# Density of states near the Fermi level and degree of spin polarisation near the Fermi level for crystals of space group P4/mmm

The table below gives the density of states near the Fermi level and degree of spin polarisation near the Fermi level of 11 crystals of space group P4/mmm, which I calculated with SCAN in VASP. The crystal structures were relaxed beforehand with PBE. The mean atomic mass is not a calculated result but follows directly from the formula.

| crystal | mean atomic mass (u) | DOS within 0.2 eV of the Fermi level (states/eV per atom) | degree of spin polarisation (%) |
|---|---|---|---|
| MnCdO2 | 49.84 | 0.05 | 87.56 |
| MnCrTl2Cl6 | 72.84 | 0.09 | 100.00 |
| CdCoO2 | 50.84 | 0.10 | 78.15 |
| AlFeBi2O6 | 59.68 | 0.13 | 28.47 |
| K2FeCuF6 | 31.16 | 0.25 | 100.00 |
| Al2CoPt | 76.99 | 0.30 | 12.79 |
| CoAgO2 | 49.70 | 0.37 | 22.49 |
| BaHfFe2O6 | 52.35 | 0.44 | 61.97 |
| Ba2MnNiO6 | 48.43 | 0.70 | 67.79 |
| FePtIr6 | 175.53 | 1.04 | 12.82 |
| FeAuIr6 | 175.77 | 1.09 | 16.89 |

I see a general tendency for the density of states near the Fermi level to decrease as the degree of spin polarisation near the Fermi level increases. The tendency does not hold for Ba2MnNiO6 and Al2CoPt. Although Ba2MnNiO6 has the higher degree of spin polarisation near the Fermi level, 67.79 % compared with 12.79 %, its density of states near the Fermi level of 0.70 states/eV per atom is higher than the 0.30 states/eV per atom of Al2CoPt. Among the 3 entries that contain manganese, the degree of spin polarisation near the Fermi level averages 85.12 %. The remaining crystals average 41.70 %. Al2CoPt and FePtIr6 have nearly the same degree of spin polarisation near the Fermi level (12.79 % and 12.82 %) but clearly different density of states near the Fermi level (0.30 states/eV per atom and 1.04 states/eV per atom).